Crystals that contain cadmium: volume per atom, density and band gap

The following table covers 20 crystals that contain cadmium. Their volume per atom, density and band gap are not measured values but results of PBE calculations that I carried out with the unnamed plane-wave code. I obtained the mean atomic mass from the formula, not from the calculations.

| crystal | structure | volume per atom (Å³) | density (g/cm³) | mean atomic mass (u) | band gap (eV) |
|---|---|---|---|---|---|
| HgCdTe2 | P-4m2 | 36.545 | 6.455 | 142 | 0.000 |
| MgZnCd4PdPt | Fmm2 | 18.348 | 9.512 | 105 | 0.000 |
| Cd3Ge3Te5S | Pmmm | 26.574 | 6.380 | 102 | 0.000 |
| CdHg3Te4 | P-43m | 36.666 | 6.932 | 153 | 0.000 |
| Ba4MgCdSn2 | R-3m | 38.613 | 4.964 | 115 | 0.000 |
| CdAuPb8 | C222 | 31.020 | 10.529 | 197 | 0.000 |
| Cd3Te2Se | Cm | 34.021 | 5.462 | 112 | 0.330 |
| Cd5TeSe4 | I-4m2 | 30.975 | 5.391 | 101 | 0.371 |
| Zn6CdO7 | C2/m | 10.664 | 6.859 | 44 | 0.426 |
| Cd4Te3Se | P-43m | 34.538 | 5.478 | 114 | 0.480 |
| CdSnPb4Te6 | P-3m1 | 33.804 | 7.473 | 152 | 0.545 |
| Cd3SeS2 | I-4m2 | 27.210 | 4.886 | 80 | 0.798 |
| Li2Mn3CdO8 | R-3m | 11.470 | 4.334 | 30 | 0.932 |
| Cd2PbSe2S | I-4m2 | 31.729 | 5.426 | 104 | 1.053 |
| Zn4Cd4SeS7 | P3m1 | 23.470 | 4.486 | 63 | 1.149 |
| MgCdTe2 | R3m | 35.342 | 4.604 | 98 | 1.238 |
| Mg3Cd2Te3Se2 | Cm | 32.165 | 4.329 | 84 | 1.294 |
| Mg3Cd2O5 | Immm | 11.272 | 5.565 | 38 | 1.315 |
| HfCd2O4 | Pbam | 13.489 | 8.218 | 67 | 1.372 |
| CdSnF6 | R-3 | 16.953 | 4.226 | 43 | 3.900 |

At 38.613 Å³, the volume per atom of Ba4MgCdSn2 is the largest in the set. The smallest volume per atom belongs to Zn6CdO7, with 10.664 Å³. A larger volume per atom usually goes together with a higher mean atomic mass in this table. The tendency does not hold for MgCdTe2 and CdAuPb8. The volume per atom is 35.342 Å³ for MgCdTe2 and 31.020 Å³ for CdAuPb8, so it is larger for MgCdTe2, whereas the mean atomic mass of MgCdTe2 (98 u) is lower than that of CdAuPb8 (197 u). Of the crystals in the table, 4 contain oxygen. Their mean volume per atom is 11.724 Å³, compared with 30.498 Å³ for the remaining ones.